# Maximum shift of a host atom, outward shift of the neighbours and defect formation energy of point defects in crystals that contain selenium

Below, the maximum shift of a host atom, outward shift of the neighbours and defect formation energy of 15 point defects in crystals that contain selenium are shown. These values were obtained from SevenNet-l3i5+D3(BJ) calculations in SevenNet 0.13.0.

```
crystal      crystal structure                                               defect  max. shift of a host atom (Å)  mean outward shift of neighbours (Å)  defect formation energy (eV)
Mo2SeS3                   P3m1           Mo vacancy (next to 6 S), cell of 23 atoms                           0.05                                -0.038                          5.02
SnSeS                     P3m1          Sn vacancy (next to 6 Se), cell of 23 atoms                           1.60                                -0.243                          2.67
ZnAl2Se4                   I-4                         Zn vacancy, cell of 34 atoms                           0.23                                -0.209                          2.58
Hf2Se3S                   P3m1  Hf vacancy (next to 3 S and 3 Se), cell of 23 atoms                           1.18                                 0.244                          6.61
HfSeS                        –                  Hf vacancy, sheet, cell of 35 atoms                           0.11                                -0.002                          7.49
W3Se2S4                   P3m1            S vacancy (site 1 of 4), cell of 35 atoms                           0.12                                -0.019                          3.30
Mo4Se7S                   P3m1           Mo vacancy (site 2 of 4), cell of 35 atoms                           0.09                                -0.084                          3.58
Hf3TiSe8                  P2/m           Hf vacancy (site 3 of 3), cell of 23 atoms                           0.22                                -0.064                          6.94
Ga2In2Se3S                P3m1                          S vacancy, cell of 31 atoms                           0.33                                 0.322                          2.38
TiSn2Se5S                 P3m1     S-on-Se antisite (site 4 of 5), cell of 36 atoms                           0.06                                -0.058                         -0.35
MoSe2                 P6_3/mmc                         Mo vacancy, cell of 23 atoms                           0.06                                -0.060                          3.61
BiSbTeSe2                  R3m                  Te-on-Bi antisite, cell of 35 atoms                           0.06                                -0.042                          0.90
Zr3Se4S2                 P-3m1          Zr vacancy (next to 6 Se), cell of 35 atoms                           0.12                                -0.110                          6.88
GaIn3Te2Se2               P3m1   Ga-on-Te antisite (next to 3 In), cell of 32 atoms                           0.30                                -0.288                          1.54
MoSeS                    P-6m2                   S-on-Se antisite, cell of 24 atoms                           0.02                                -0.015                         -0.46
```

The outward shift of the neighbours and the maximum shift of a host atom are not related in any clear way here. At the top of the range in outward shift of the neighbours stands the S vacancy in Ga2In2Se3S, with 0.322 Å. At the bottom stands the Ga-on-Te antisite in GaIn3Te2Se2, with -0.288 Å.

The defects are neutral. Their energies are given for atoms exchanged with the pure elements.